### Crystals that contain lutetium, with calculated formation energy, density and volume per atom

This table gives the formation energy, density and volume per atom of 15 crystals that contain lutetium. The values come from MACE-MPA-0 calculations run in MACE. The column with the mean atomic mass comes from the formula alone.

```json
[
  {"crystal": "LuIr3B2 (P6/mmm)", "formation energy (eV/atom)": -0.70, "mean atomic mass (u)": 128.88, "density (g/cm³)": 16.095, "volume per atom (Å³)": 13.30},
  {"crystal": "LuN (P6_3/mmc)", "formation energy (eV/atom)": -1.72, "mean atomic mass (u)": 94.49, "density (g/cm³)": 9.921, "volume per atom (Å³)": 15.81},
  {"crystal": "Lu6ZnInC2 (P4/mmm)", "formation energy (eV/atom)": -0.47, "mean atomic mass (u)": 125.40, "density (g/cm³)": 9.634, "volume per atom (Å³)": 21.62},
  {"crystal": "Lu3YO6 (Cm)", "formation energy (eV/atom)": -3.74, "mean atomic mass (u)": 70.98, "density (g/cm³)": 9.076, "volume per atom (Å³)": 12.99},
  {"crystal": "Lu2SO2 (P-3m1)", "formation energy (eV/atom)": -3.36, "mean atomic mass (u)": 82.80, "density (g/cm³)": 8.985, "volume per atom (Å³)": 15.30},
  {"crystal": "LuAgSi (P-62m)", "formation energy (eV/atom)": -0.57, "mean atomic mass (u)": 103.64, "density (g/cm³)": 8.976, "volume per atom (Å³)": 19.17},
  {"crystal": "LuRuB4 (Pbam)", "formation energy (eV/atom)": -0.66, "mean atomic mass (u)": 53.21, "density (g/cm³)": 8.952, "volume per atom (Å³)": 9.87},
  {"crystal": "LuGa3 (Cu3Au type)", "formation energy (eV/atom)": -0.51, "mean atomic mass (u)": 96.03, "density (g/cm³)": 8.556, "volume per atom (Å³)": 18.64},
  {"crystal": "LuSc2N3 (P-3m1)", "formation energy (eV/atom)": -1.94, "mean atomic mass (u)": 51.15, "density (g/cm³)": 6.993, "volume per atom (Å³)": 12.15},
  {"crystal": "BaCaLuAsO6 (P4_2/mmc)", "formation energy (eV/atom)": -2.74, "mean atomic mass (u)": 52.33, "density (g/cm³)": 6.629, "volume per atom (Å³)": 13.11},
  {"crystal": "Lu2CdS4 (spinel)", "formation energy (eV/atom)": -1.69, "mean atomic mass (u)": 84.37, "density (g/cm³)": 5.677, "volume per atom (Å³)": 24.68},
  {"crystal": "LuY3Al2O9 (P31m)", "formation energy (eV/atom)": -3.40, "mean atomic mass (u)": 42.64, "density (g/cm³)": 5.495, "volume per atom (Å³)": 12.89},
  {"crystal": "KLuZnH6 (P3m1)", "formation energy (eV/atom)": -0.19, "mean atomic mass (u)": 31.72, "density (g/cm³)": 5.223, "volume per atom (Å³)": 10.08},
  {"crystal": "LuMg2 (cubic Laves)", "formation energy (eV/atom)": -0.03, "mean atomic mass (u)": 74.53, "density (g/cm³)": 4.935, "volume per atom (Å³)": 25.08},
  {"crystal": "CsLuBr2Cl2 (R3m)", "formation energy (eV/atom)": -2.05, "mean atomic mass (u)": 89.76, "density (g/cm³)": 4.363, "volume per atom (Å³)": 34.17}
]
```

- The volume per atom mostly rises with the mean atomic mass. Crystals with a higher mean atomic mass usually show a larger volume per atom.
- LuIr3B2 and LuMg2 go against this tendency. LuIr3B2 has the higher mean atomic mass of the two (128.88 u against 74.53 u). Yet its volume per atom is smaller (13.30 Å³ against 25.08 Å³).
- The largest value of the volume per atom is 34.17 Å³, for CsLuBr2Cl2. The smallest is 9.87 Å³, for LuRuB4.